The surface energy and mean nearest-neighbour distance tabulated here were calculated for 15 films that contain silicon. The calculations used PET-OMAD-S and were run in UPET 0.3.1.

| crystal | crystal structure | film | surface energy (J/m²) | mean nearest-neighbour distance (Å) |
|---|---|---|---|---|
| Sc2Si2O7(110) | C2/m | 15.2 Å | 0.952 | 1.7111 |
| ZrSiO4(110) | I4_1/amd | 9.4 Å | 1.278 | 1.7198 |
| Si2GeC(11-20) | P3m1 | 8.7 Å | 0.498 | 2.0697 |
| Nb2SiC(110) | P4/mmm | 4.8 Å | 0.629 | 2.2361 |
| CdSiP2(110) | I-42d | 14.0 Å | 0.810 | 2.3024 |
| PdSi(010) | Pnma | 10.4 Å | 1.513 | 2.4002 |
| ZrTiSi2(010) | Pmn2_1 | 6.7 Å | 2.460 | 2.4992 |
| TiTaSi2(11-20) | P-6m2 | 5.8 Å | 1.952 | 2.5261 |
| Mg2ZnSi2(001) | P2/c | 6.7 Å | 0.812 | 2.5321 |
| VW3Si6Ge2(100) | C2/m | 11.8 Å | 2.183 | 2.5467 |
| W3Si4Ge2(010) | Fmm2 | 20.8 Å | 1.833 | 2.5703 |
| HfTa2Si6(001) | C222 | 6.6 Å | 2.305 | 2.5781 |
| WSiGe(100) | C2/m | 16.0 Å | 1.982 | 2.6024 |
| TiSi(010) | Cmmm | 8.4 Å | 1.269 | 2.6208 |
| Sr2Si(010) | Pnma | 5.2 Å | 0.417 | 3.0452 |

In terms of mean nearest-neighbour distance, Sr2Si(010) (3.0452 Å) and Sc2Si2O7(110) (1.7111 Å) mark the two ends of the range. Within this set, knowing the mean nearest-neighbour distance of a crystal says little about its surface energy. Comparing HfTa2Si6(001) with TiSi(010) shows that similar mean nearest-neighbour distances (2.5781 Å, 2.6208 Å) can coexist with quite different surface energies (2.305 J/m², 1.269 J/m²).